**Calculated density of states near the Fermi level, density and volume per atom of crystals of two elements**

For 8 crystals of two elements, the table shows density of states near the Fermi level, density and volume per atom. These are results of PBE+D3(BJ) calculations run in VASP 6.6.1. Unlike the other columns, mean atomic mass follows from the formula alone.

```
crystal,DOS within 0.2 eV of the Fermi level (states/eV per atom),density (g/cm³),volume per atom (Å³),mean atomic mass (u)
AgF2 (fluorite),2.048,6.13,13.172,49
MoSe2 (CdI2 type),0.364,7.20,19.529,85
NaSn2 (I4/mmm),0.459,5.44,26.520,87
Au4Si3 (R-3m),0.350,11.90,17.379,125
HgSe (NiAs type),0.321,9.73,23.854,140
TaTe2 (C2/m),0.355,9.57,25.219,145
LuTe (NiAs type),0.789,9.45,26.575,151
BiTe (zinc blende),0.828,6.18,45.246,168
```

The lowest density of states near the Fermi level is that of HgSe, 0.321 states/eV per atom. The highest is that of AgF2, 2.048 states/eV per atom. Crystals with a higher density of states near the Fermi level mostly have a lower density. BiTe goes against this. Its density of states near the Fermi level is higher than that of NaSn2 (0.828 states/eV per atom against 0.459 states/eV per atom), yet its density is higher (6.18 g/cm³ against 5.44 g/cm³).